The elastic constant C12, elastic constant C13 and Young's modulus of crystals of three elements

Using UPET 0.3.1 and PET-OMAD-S, we obtained the elastic constant C12, elastic constant C13 and Young's modulus of 9 crystals of three elements, listed in the table that follows.

| crystal | structure | C12 (GPa) | C13 (GPa) | Young's modulus (GPa) |
|---|---|---|---|---|
| GaCuS2 | P3m1 | 69.73 | 45.1 | 70.9 |
| Cu2AgRu | P3m1 | 181.70 | 103.0 | 140.9 |
| AlTlSb2 | P-4m2 | 21.63 | 35.3 | 50.7 |
| TiNbRu6 | P4/mmm | 216.69 | 220.6 | 279.4 |
| Hf2SN2 | P6_3/mmc | 164.84 | 99.5 | 199.1 |
| Li2NbF6 | P-31m | 32.64 | 46.2 | 80.6 |
| ZrBeSi | P6_3/mmc | 58.16 | 60.8 | 271.6 |
| TiAgSi2 | P4/nmm | 143.27 | 78.0 | 164.7 |
| CuPdSb2 | P-3m1 | 81.62 | 73.8 | 80.5 |

Broadly, where the elastic constant C13 is higher, the elastic constant C12 is higher too. One exception is given by Li2NbF6 and GaCuS2: the elastic constant C13 is higher for Li2NbF6 (46.2 GPa) than for GaCuS2 (45.1 GPa), while the elastic constant C12 is lower for Li2NbF6 (32.64 GPa) than for GaCuS2 (69.73 GPa). The elastic constant C12 ranges from 21.63 GPa for AlTlSb2 to 216.69 GPa for TiNbRu6.